Below are 11 point defects in crystals that contain zirconium. For each, the table gives distance to the site's neighbours, maximum gap near the Fermi level and change in volume per atom as calculated with r2SCAN+D3(BJ)-ATM in the unnamed plane-wave code.

| crystal | crystal structure | defect | mean distance to neighbours (Å) | max. gap near the Fermi level (eV) | change in volume (%) |
|---|---|---|---|---|---|
| ZrO2 | P4_2/nmc | Sn-doped, cell of 48 atoms | 2.01 | 4.68 | 0.4 |
| BaSrZr2O6 | I-42m | Ta-doped, cell of 40 atoms | 2.01 | 3.93 | -0.7 |
| ZrHf2TiO8 | P-42m | Ta-doped, cell of 48 atoms | 2.18 | 3.49 | -0.4 |
| ZrSiO4 | I4_1/a | S-doped, cell of 24 atoms | 2.16 | 3.35 | 5.0 |
| BaZrO3 | cubic perovskite | P-doped, cell of 40 atoms | 2.43 | 1.40 | 3.0 |
| ZrHf2S6 | P-3m1 | Cl-doped, cell of 36 atoms | 2.68 | 1.17 | -0.2 |
| ZrSeS | C2/m | 12.5% N | 2.07 | 0.65 | -2.3 |
| ZrTiS4 | P-3m1 | Bi-doped, cell of 24 atoms | 2.66 | 0.64 | 4.0 |
| LiZrAlPd | F-43m | Mg-doped, cell of 32 atoms | 2.79 | 0.55 | 1.3 |
| ZrGeTe4 | Cmc2_1 | Sb-doped, cell of 36 atoms | 2.92 | 0.39 | -0.7 |
| Zr3Se4S2 | R3 | Sb-doped, cell of 36 atoms | 2.90 | 0.38 | 0.2 |

The distance to the site's neighbours mostly runs against the maximum gap near the Fermi level. A larger maximum gap near the Fermi level tends to mean a smaller distance to the site's neighbours. An example that breaks the trend is Ta-doped ZrHf2TiO8, whose maximum gap near the Fermi level of 3.49 eV is larger than the 0.65 eV of ZrSeS with 12.5% N, but whose distance to the site's neighbours of 2.18 Å is larger than the 2.07 Å of ZrSeS with 12.5% N. The maximum gap near the Fermi level is almost equal for ZrSeS with 12.5% N (0.65 eV) and Bi-doped ZrTiS4 (0.64 eV). The distance to the site's neighbours is not: 2.07 Å against 2.66 Å.